**Table of mean nearest-neighbour distance, density of states near the Fermi level and formation energy for crystals that contain nitrogen**

This data set lists the mean nearest-neighbour distance, density of states near the Fermi level and formation energy of 7 crystals that contain nitrogen. All values were calculated with r2SCAN in VASP.

| crystal | mean nearest-neighbour distance (Å) | DOS within 0.2 eV of the Fermi level (states/eV per atom) | formation energy (eV/atom) |
|---|---|---|---|
| AlMoN2 (P3m1) | 1.91 | 0.73 | −0.7968 |
| VW3N5 (Cm) | 2.03 | 0.45 | −0.5475 |
| AlIn3PN3 (P3m1) | 2.12 | 0.08 | −0.2868 |
| Hf2NbMoN4 (P-6m2) | 2.21 | 0.40 | −1.3185 |
| PaN (wurtzite) | 2.21 | 1.18 | −1.3263 |
| HfNb3N4 (Pm-3m) | 2.23 | 0.44 | −1.2667 |
| In5P3N2 (R3m) | 2.33 | 0.07 | −0.0900 |

Of the crystals listed, PaN has the lowest formation energy (−1.3263 eV/atom) and In5P3N2 the highest (−0.0900 eV/atom). As a rule, though not without exception, a higher formation energy is accompanied by a lower density of states near the Fermi level in this set. The trend does not hold for AlMoN2 and Hf2NbMoN4. Although AlMoN2 has the higher formation energy of the two (−0.7968 eV/atom versus −1.3185 eV/atom), its density of states near the Fermi level of 0.73 states/eV per atom is higher than that of Hf2NbMoN4 (0.40 states/eV per atom).